For 8 films that contain indium, the density of states near the Fermi level, work function and mean nearest-neighbour distance were calculated with AM05, using SIESTA, and the results are collected in the table.

| crystal | crystal structure | film | DOS within 0.2 eV of the Fermi level (states/eV per atom) | work function (eV) | mean nearest-neighbour distance (Å) |
|---|---|---|---|---|---|
| Mg3Zn5In2(100) | – | 8 Å, In at the surface | 0.333 | 3.84 | 2.75 |
| AlInP2(110) | – | 8 Å, Al at the surface | 0.294 | 4.93 | 2.49 |
| GaInP2(110) | – | 8 Å, Ga at the surface | 0.373 | 5.09 | 2.51 |
| InP(110) | – | 8 Å, In at the surface | 0.342 | 4.65 | 2.63 |
| Li3In2(10-11) | R-3m | 11.7 Å | 0.317 | 2.91 | 2.88 |
| InCoCuAu(110) | F-43m | 4.3 Å | 1.249 | 4.29 | 2.59 |
| InCu6Sn(0001) | – | 8 Å, In at the surface | 0.428 | 4.45 | 2.59 |
| Sr5Al3Ga5In2(11-20) | – | 11 Å, In at the surface | 0.806 | 3.41 | 2.84 |

The work function spans from 2.91 eV for Li3In2(10-11) to 5.09 eV for GaInP2(110). The work function and the mean nearest-neighbour distance move mostly in opposite directions: a larger work function usually goes with a smaller mean nearest-neighbour distance. Compare InP(110) with InCoCuAu(110): although InP(110) has the larger work function, 4.65 eV as opposed to 4.29 eV, its mean nearest-neighbour distance (2.63 Å) is larger than that of InCoCuAu(110) (2.59 Å). For the 3 crystals that contain phosphorus, the work function averages 4.89 eV. The others average 3.78 eV.